Point defects in crystals that contain sulfur: distance to the site's neighbours and change in volume per atom

Here we collect 14 point defects in crystals that contain sulfur and list their distance to the site's neighbours and change in volume per atom. All values were calculated with r2SCAN+D3(BJ), using VASP.

```json
[
  {"crystal": "Zr2TeSe2S", "crystal structure": "P3m1", "defect": "Bi-doped, cell of 36 atoms", "mean distance to neighbours (Å)": 2.98, "change in volume (%)": 0.3},
  {"crystal": "WS2", "crystal structure": "P6_3/mmc", "defect": "Sn-doped, cell of 24 atoms", "mean distance to neighbours (Å)": 2.96, "change in volume (%)": 3.9},
  {"crystal": "HfSeS", "crystal structure": "P-3m1", "defect": "Sb-doped, cell of 24 atoms", "mean distance to neighbours (Å)": 2.89, "change in volume (%)": 2.0},
  {"crystal": "TaS2", "crystal structure": "P6_3/mmc", "defect": "I-doped, cell of 24 atoms", "mean distance to neighbours (Å)": 2.85, "change in volume (%)": 3.8},
  {"crystal": "W2Mo2Te3S5", "crystal structure": "P3m1", "defect": "Sb-doped, cell of 36 atoms", "mean distance to neighbours (Å)": 2.78, "change in volume (%)": -0.1},
  {"crystal": "GaInS2", "crystal structure": "P6_3mc", "defect": "12.5% Pb", "mean distance to neighbours (Å)": 2.74, "change in volume (%)": 2.9},
  {"crystal": "Al2SeS", "crystal structure": "P3m1", "defect": "Br-doped, cell of 48 atoms", "mean distance to neighbours (Å)": 2.65, "change in volume (%)": 0.2},
  {"crystal": "WMoSe2S2", "crystal structure": "Pm", "defect": "25% Cl", "mean distance to neighbours (Å)": 2.54, "change in volume (%)": -1.2},
  {"crystal": "SnS2", "crystal structure": "CdI2 type", "defect": "V-doped, cell of 27 atoms", "mean distance to neighbours (Å)": 2.43, "change in volume (%)": -2.1},
  {"crystal": "NbMoSe3S", "crystal structure": "P3m1", "defect": "P-doped, cell of 36 atoms", "mean distance to neighbours (Å)": 2.43, "change in volume (%)": 0.3},
  {"crystal": "HfTiS4", "crystal structure": "P3m1", "defect": "V-doped, cell of 24 atoms", "mean distance to neighbours (Å)": 2.42, "change in volume (%)": -0.8},
  {"crystal": "PtS2", "crystal structure": "CdI2 type", "defect": "16.7% V", "mean distance to neighbours (Å)": 2.40, "change in volume (%)": -1.0},
  {"crystal": "Zn5SeS4", "crystal structure": "R3m", "defect": "25% P", "mean distance to neighbours (Å)": 2.36, "change in volume (%)": 0.0},
  {"crystal": "GeS2", "crystal structure": "P4_2/nmc", "defect": "Zn-doped, cell of 24 atoms", "mean distance to neighbours (Å)": 2.29, "change in volume (%)": -0.7}
]
```

You will see that change in volume per atom and distance to the site's neighbours tend to rise together: where the change in volume per atom is larger, the distance to the site's neighbours is mostly larger as well. Zn5SeS4 with 25% P and WMoSe2S2 with 25% Cl run against this: Zn5SeS4 with 25% P has the larger change in volume per atom (0.0 % against -1.2 %), yet its distance to the site's neighbours is smaller (2.36 Å against 2.54 Å). Zn-doped GeS2 and V-doped SnS2 likewise do not follow the tendency. With -0.7 %, Zn-doped GeS2 has the larger change in volume per atom (compared with -2.1 % for V-doped SnS2), but the distance to the site's neighbours of Zn-doped GeS2 is smaller, 2.29 Å as opposed to 2.43 Å. The largest distance to the site's neighbours in the table belongs to Bi-doped Zr2TeSe2S, at 2.98 Å, and the smallest to Zn-doped GeS2, at 2.29 Å.